The table lists maximum shift of a host atom and outward shift of the neighbours for 7 point defects in crystals that contain vanadium, calculated with PET-OMat-S in UPET.

| crystal | crystal structure | defect | max. shift of a host atom (Å) | mean outward shift of neighbours (Å) |
|---|---|---|---|---|
| Li5VP2O9 | I4/mcm | Li-on-P antisite, cell of 34 atoms | 0.65 | 0.1 |
| NbVO4 | I4_1md | Nb vacancy, cell of 35 atoms | 0.37 | 0.2 |
| NbVO5 | Cc | O vacancy (site 4 of 5), cell of 27 atoms | 0.27 | 0.1 |
| VWMo2Si8 | I-4m2 | Si vacancy (next to 3 Mo, 5 Si and 2 W), cell of 23 atoms | 0.12 | 0.0 |
| Nb2VSi6 | C222 | V-on-Si antisite (next to 2 Nb, 5 Si and 3 V), cell of 36 atoms | 0.09 | 0.0 |
| Ta2V3Mn | R-3m | Ta vacancy, cell of 23 atoms | 0.06 | 0.0 |
| TaNbVN3 | Amm2 | V-on-Ta antisite, cell of 30 atoms | 0.04 | 0.0 |

In most cases, the maximum shift of a host atom increases as the outward shift of the neighbours does. Against this tendency, the Nb vacancy in NbVO4 has a larger outward shift of the neighbours than the Li-on-P antisite in Li5VP2O9 (0.2 Å against 0.1 Å) and still a smaller maximum shift of a host atom (0.37 Å against 0.65 Å). The 3 crystals that contain oxygen have a mean maximum shift of a host atom of 0.43 Å, the others one of 0.08 Å.